**Minimum direct gap, ionisation energy and electron affinity of sheets that contain chlorine from calculation**

Calculations with LDA in GPAW provided the minimum direct gap, ionisation energy and electron affinity of the 15 sheets that contain chlorine listed here. The crystal structures were relaxed beforehand with PBE+D3(BJ).

```
crystal            form  minimum direct gap (eV)  ionisation energy (eV)  electron affinity (eV)
ZrTiN2Cl2      2 layers                      1.5                    6.97                     5.9
AlGaCl6        2 layers                      3.7                    8.01                     4.4
TiCdCl6    single layer                      2.0                    7.96                     6.0
CdHgCl4        2 layers                      2.4                    7.83                     5.4
ZnCdCl4        3 layers                      3.6                    8.08                     4.5
AlAgCl4    single layer                      3.2                    6.47                     3.4
MgCdCl4        2 layers                      3.9                    8.24                     4.4
BiClO      single layer                      3.3                    7.45                     4.9
MgZnCl4        4 layers                      4.2                    8.04                     3.9
CdCl2          5 layers                      3.3                    8.09                     4.9
ZnCd2Cl6   single layer                      3.9                    8.12                     4.2
InAgCl4        2 layers                      1.7                    6.81                     5.1
LiGaCl4        3 layers                      3.0                    7.93                     4.9
MgCl2          2 layers                      5.6                    8.36                     2.8
YCl3           2 layers                      4.5                    8.38                     3.9
```

In general, the electron affinity is smaller where the minimum direct gap is larger. The tendency fails for MgCdCl4 and AlAgCl4. Although MgCdCl4 has the larger minimum direct gap, 3.9 eV against 3.2 eV, its electron affinity of 4.4 eV is larger than the 3.4 eV of AlAgCl4. The 3 crystals that contain magnesium have a mean electron affinity of 3.7 eV. For the others, the mean is 4.8 eV. The electron affinity ranges from 2.8 eV for MgCl2 to 6.0 eV for TiCdCl6.